Calculations with PBE, run in CP2K, gave the ionisation energy, electron affinity and band gap of 13 films with (110) faces, which are listed in the table. The geometries came from an earlier relaxation with PBEsol.

\begin{tabular}{lrrrrr}
\hline
crystal & crystal structure & film & ionisation energy (eV) & electron affinity (eV) & band gap (eV) \\
\hline
Mg4ZnO5(110) & I4/m & 14.2 Å & 4.737 & 2.29 & 2.449 \\
SiGe(110) & zinc blende & 5.9 Å, H-capped & 4.789 & 3.13 & 1.656 \\
Sc4GaN5(110) & C2/m & 11.9 Å & 3.513 & 2.77 & 0.743 \\
InBi(110) & zinc blende & 9.5 Å & 4.092 & 3.83 & 0.266 \\
GaAlP2(110) & I-42d & 3.9 Å & 5.859 & 3.79 & 2.070 \\
SiS2(110) & I-42d & 9.7 Å & 6.710 & 4.28 & 2.431 \\
YSc3InN5(110) & I4mm & 4.6 Å & 3.242 & 2.36 & 0.880 \\
ZnS(110) & zinc blende & 15.1 Å & 6.038 & 3.67 & 2.372 \\
Sc3AlInN5(110) & I4mm & 4.5 Å & 3.811 & 3.08 & 0.734 \\
AlN(110) & zinc blende & 9.3 Å & 5.708 & 3.12 & 2.589 \\
NaI(110) & rock salt & 4.5 Å & 5.803 & 2.30 & 3.503 \\
AlSb(110) & zinc blende & 4.4 Å & 5.125 & 3.74 & 1.389 \\
Mg3Zn2O5(110) & I4/mmm & 8.5 Å & 4.932 & 2.79 & 2.140 \\
\hline
\end{tabular}

In this set, the band gap was largest for NaI(110), with 3.503 eV, and smallest for InBi(110), with 0.266 eV. The band gap and the ionisation energy mostly rose together: crystals with a larger band gap generally showed a higher ionisation energy. Against this tendency, Mg4ZnO5(110) had a larger band gap than GaAlP2(110) (2.449 eV against 2.070 eV) but an ionisation energy that was lower (4.737 eV against 5.859 eV). Splitting the table gave a mean band gap of 0.627 eV for the 3 crystals that contain indium and of 2.134 eV for the rest.